For 6 crystals that contain sulfur, the band gap, effective hole mass and volume per atom were computed at the PBE+D3(BJ) level with VASP 6.6.1. The values are given in the table. The column for mean atomic mass followed from the composition alone and did not depend on the calculations.

```
crystal     structure  mean atomic mass (u)  band gap (eV)  hole mass (mₑ)  volume per atom (Å³)
BiSb3S4Br4         Pm                  85.2          1.593            0.78                26.269
SiS2         P4_2/nmc                  30.7          1.542            0.97                20.448
Bi2S3            Pnma                 102.8          1.212            1.55                24.277
Zn4S3O             Cm                  46.7          0.792            0.39                17.455
Mo4SeS7          P3m1                  57.3          0.620            0.94                17.552
Mo3Te2S4           Cm                  74.6          0.549            0.91                19.379
```

The extremes of the band gap were 1.593 eV for BiSb3S4Br4 and 0.549 eV for Mo3Te2S4. Across the table, the band gap and the volume per atom mostly increased together. The comparison of Zn4S3O with Mo3Te2S4 ran counter to this: a band gap of 0.792 eV against 0.549 eV came with a volume per atom of 17.455 Å³ against 19.379 Å³, so the volume per atom of Zn4S3O was smaller. Calculations with PBE+D3(BJ) generally give band gaps below the measured ones.